**Table of minimum direct gap and mean nearest-neighbour distance for crystals of three elements**

20 crystals of three elements. Columns: minimum direct gap and mean nearest-neighbour distance. Values calculated with PBEsol, run in VASP. Mean atomic mass: taken from the formula, not computed.

| crystal | structure | minimum direct gap (eV) | mean nearest-neighbour distance (Å) | mean atomic mass (u) |
|---|---|---|---|---|
| W3MoO12 | I4mm | 0.3 | 1.826 | 52 |
| Zn2SnO4 | spinel | 0.4 | 2.018 | 45 |
| Cd4Se3S | Cm | 0.6 | 2.584 | 90 |
| Sc2GaN3 | P-6m2 | 0.8 | 2.081 | 34 |
| Rb2Sn2O3 | R-3m | 1.0 | 2.340 | 65 |
| In3BP4 | P-43m | 1.0 | 2.229 | 60 |
| AlAgSe2 | P3m1 | 1.0 | 2.536 | 73 |
| BaPH | R3m | 1.0 | 1.909 | 56 |
| ScAlAs2 | P-4m2 | 1.2 | 2.513 | 55 |
| AlGa2P3 | Cc | 1.9 | 2.357 | 43 |
| KLuTe2 | R-3m | 2.1 | 3.130 | 117 |
| Li3GaO3 | R32 | 2.2 | 1.802 | 20 |
| HfSi2N4 | P2_1/m | 2.2 | 1.780 | 42 |
| Si5GeN8 | R-3m | 2.3 | 1.819 | 23 |
| MgZrO3 | P4mm | 2.5 | 2.011 | 33 |
| La3NbO7 | Pnma | 3.0 | 2.146 | 57 |
| Al6WO12 | R-3 | 3.2 | 1.871 | 28 |
| SrCa3O4 | C2/m | 3.6 | 2.386 | 34 |
| La5YO9 | Cm | 3.9 | 2.351 | 62 |
| Li6MgBr8 | Fm-3m | 4.7 | 2.685 | 47 |

Crystals with a higher mean atomic mass mostly have a larger mean nearest-neighbour distance as well. BaPH vs SrCa3O4: the mean atomic mass of BaPH is higher (56 u vs 34 u), its mean nearest-neighbour distance smaller (1.909 Å vs 2.386 Å). Contrary to the trend. Rb2Sn2O3 and Li6MgBr8 also go against the trend: Rb2Sn2O3 has the higher mean atomic mass (65 u vs. 47 u), but its mean nearest-neighbour distance is smaller (2.340 Å vs. 2.685 Å).